Log entry, films that contain phosphorus: minimum direct gap, ionisation energy and surface energy

The table below lists the minimum direct gap, ionisation energy and surface energy of 13 films that contain phosphorus, all calculated with r2SCAN in GPAW 26.7.0.

| crystal | crystal structure | film | minimum direct gap (eV) | ionisation energy (eV) | surface energy (J/m²) |
|---|---|---|---|---|---|
| InBP2(11-20) | P3m1 | 3.6 Å | 1.089 | 5.4 | 0.139 |
| In5Sb3P2(100) | Imm2 | 8.9 Å | 1.283 | 5.0 | 0.490 |
| In2AsP(11-20) | R3m | 8.4 Å | 1.382 | 5.3 | 0.623 |
| Al4As3P(010) | Cm | 6.0 Å | 1.500 | 5.8 | 0.862 |
| In4AsP3(010) | Cm | 10.5 Å | 1.509 | 5.4 | 0.605 |
| Al4SbAs2P(11-20) | P3m1 | 8.2 Å | 1.654 | 5.4 | 0.654 |
| BP(10-10) | wurtzite | 11.0 Å | 1.717 | 5.2 | 1.594 |
| AlInAsP(100) | Pmn2_1 | 8.2 Å | 1.764 | 5.6 | 0.769 |
| InP(11-20) | wurtzite | 6.3 Å | 1.824 | 5.7 | 0.697 |
| AlIn2P3(010) | Cc | 7.0 Å | 1.876 | 5.6 | 0.703 |
| Ag3PS4(100) | Pmn2_1 | 7.5 Å | 2.468 | 5.9 | 0.302 |
| Al2InP3(100) | Imm2 | 4.0 Å | 2.603 | 6.1 | 0.735 |
| BiPO4(100) | Cmcm | 10.5 Å | 3.800 | 7.6 | 0.490 |

The ionisation energy and the minimum direct gap mostly rise together here, with a few crystals out of step. An exception to watch for is InBP2(11-20). Its ionisation energy of 5.4 eV is above the 5.2 eV of BP(10-10), and still its minimum direct gap (1.089 eV) is smaller than that of BP(10-10) (1.717 eV). Another case is Al4As3P(010) against AlInAsP(100). With 5.8 eV, Al4As3P(010) has a higher ionisation energy than AlInAsP(100) with 5.6 eV, and still the minimum direct gap of Al4As3P(010), 1.500 eV, is smaller than that of AlInAsP(100), 1.764 eV. No crystal in the table has a minimum direct gap above that of BiPO4(100) (3.800 eV) or below that of InBP2(11-20) (1.089 eV).